# Mean nearest-neighbour distance, formation energy and density of crystals of two elements

We report here the mean nearest-neighbour distance, formation energy and density of 11 crystals of two elements, as calculated at the WC level in SIESTA 5.4.2.

```
crystal             mean nearest-neighbour distance (Å)  formation energy (eV/atom)  density (g/cm³)
MgO (R-3m)                                        2.123                       -2.82            3.470
FeNi3 (Pmmm)                                      2.458                       -0.06            9.040
Pd2Pt (Cmcm)                                      2.740                       -0.02           15.332
SiC (P6_3mc)                                      1.895                       -0.26            3.168
CoAg (P4/mmm)                                     2.644                        0.51            9.974
NiCu2 (Immm)                                      2.478                        0.03            9.406
TiO2 (P6_222)                                     1.809                       -3.09            2.249
Al2Cu (I4/mcm)                                    2.518                       -0.19            4.453
AlAs (rock salt)                                  2.644                       -0.26            4.576
BaF2 (fluorite)                                   2.661                       -4.06            5.020
AuPt3 (Cu3Au type)                                2.809                        0.06           20.717
```

In general, the mean nearest-neighbour distance tends to be larger where the density is higher. NiCu2 and AlAs depart from this pattern: with 9.406 g/cm³ against 4.576 g/cm³, NiCu2 has the higher density, yet its mean nearest-neighbour distance of 2.478 Å is smaller than the 2.644 Å found for AlAs. The same holds for FeNi3 relative to Al2Cu. Although the density of FeNi3 (9.040 g/cm³) is higher than that of Al2Cu (4.453 g/cm³), the mean nearest-neighbour distance of FeNi3 (2.458 Å) is smaller than that of Al2Cu (2.518 Å).